## Calculated mean nearest-neighbour distance, density and formation energy of crystals that contain molybdenum

For 11 crystals that contain molybdenum, the table gives the mean nearest-neighbour distance, density and formation energy as obtained from rev-vdW-DF2 calculations carried out with CP2K 2026.2.

```
crystal             mean nearest-neighbour distance (Å)  density (g/cm³)  formation energy (eV/atom)
Pt2Mo (I4/mmm)                                   2.7451             17.2                     −0.2207
ReMo3Se2S6 (P3m1)                                2.4329              6.2                     −0.8323
Mo2SeS3 (Pmm2)                                   2.4444              5.4                     −0.9389
Hf2Ru3MoSi3 (Amm2)                               2.5276             10.3                     −0.7210
TiMoSi4 (F222)                                   2.5154              5.1                     −0.4374
ZrMoTe3Se (P3m1)                                 2.7775              6.5                     −0.6292
W2Mo2SeS7 (Pm)                                   2.4257              6.5                     −0.9783
Al2Ru3Mo3 (R32)                                  2.5097              9.1                     −0.1469
TaNb2MoSe8 (Pmm2)                                2.5944              6.8                     −0.7988
WMo3S8 (Pmm2)                                    2.4176              5.6                     −1.0512
NbMoSe2S2 (Pm)                                   2.4750              5.7                     −0.9666
```

- The mean nearest-neighbour distance ranges from 2.4176 Å for WMo3S8 to 2.7775 Å for ZrMoTe3Se.
- As a rule, though not always, a crystal with a higher formation energy also has a larger mean nearest-neighbour distance.
- The trend does not hold for Al2Ru3Mo3 and ZrMoTe3Se. With −0.1469 eV/atom, Al2Ru3Mo3 has the higher formation energy (against −0.6292 eV/atom for ZrMoTe3Se), but its mean nearest-neighbour distance is smaller: 2.5097 Å against 2.7775 Å.
- A further exception is found for ReMo3Se2S6 and NbMoSe2S2. The formation energy of ReMo3Se2S6 is higher (−0.8323 eV/atom against −0.9666 eV/atom), yet its mean nearest-neighbour distance is smaller (2.4329 Å against 2.4750 Å).

Not all of these crystals are necessarily possible to make, and calculations like these do not settle the matter. Some of them exist only on paper.